## Computed maximum atomic spin moment, electron affinity, ionisation energy and band gap for a set of single layers that contain chlorine

The table lists the maximum atomic spin moment, electron affinity, ionisation energy and band gap of 9 single layers that contain chlorine, which I calculated with rVV10 in the unnamed code.

\begin{tabular}{lrrrr}
\hline
crystal & max. spin moment of an atom (μB) & electron affinity (eV) & ionisation energy (eV) & band gap (eV) \\
\hline
TiGaCl6 & 0.6 & 5.4 & 5.7 & 0.307 \\
FeCl3 & 3.8 & 6.9 & 7.3 & 0.377 \\
CdNiCl4 & 1.5 & 5.8 & 7.2 & 1.440 \\
CoCl2 & 2.5 & 6.1 & 6.6 & 0.517 \\
MnZnCl4 & 4.4 & 4.7 & 6.4 & 1.714 \\
CrCl3 & 2.6 & 5.0 & 6.9 & 1.884 \\
MnCl3 & 3.4 & 6.2 & 6.8 & 0.601 \\
CrClO & 2.4 & 5.1 & 5.9 & 0.829 \\
MnNiBr2Cl2 & 4.3 & 5.7 & 5.9 & 0.250 \\
\hline
\end{tabular}

Knowing the maximum atomic spin moment of a crystal here says little about its ionisation energy.